This table covers 9 single layers. It shows minimum direct gap and mean nearest-neighbour distance. These were computed with SCAN, using GPAW 26.7.0.

```
crystal    minimum direct gap (eV)  mean nearest-neighbour distance (Å)
GeSb2Te4                     0.535                                2.959
InBiTe3                      1.132                                2.996
InSnBiSe4                    1.166                                2.846
InCuSe2                      1.392                                2.603
InBiSe3                      1.729                                2.789
HfSe2                        1.769                                2.664
CdSnSe2                      2.004                                2.622
InBiS3                       2.045                                2.664
In2SeS                       2.110                                2.583
```

The minimum direct gap ranges from 0.535 eV for GeSb2Te4 to 2.110 eV for In2SeS. There is a tendency here. A larger mean nearest-neighbour distance mostly means a smaller minimum direct gap. InBiS3 and InCuSe2 are one exception. The mean nearest-neighbour distance of InBiS3 is larger (2.664 Å against 2.603 Å). But its minimum direct gap is larger (2.045 eV against 1.392 eV). For the 6 crystals that contain selenium, the mean minimum direct gap comes to 1.695 eV. For all other crystals, it comes to 1.237 eV.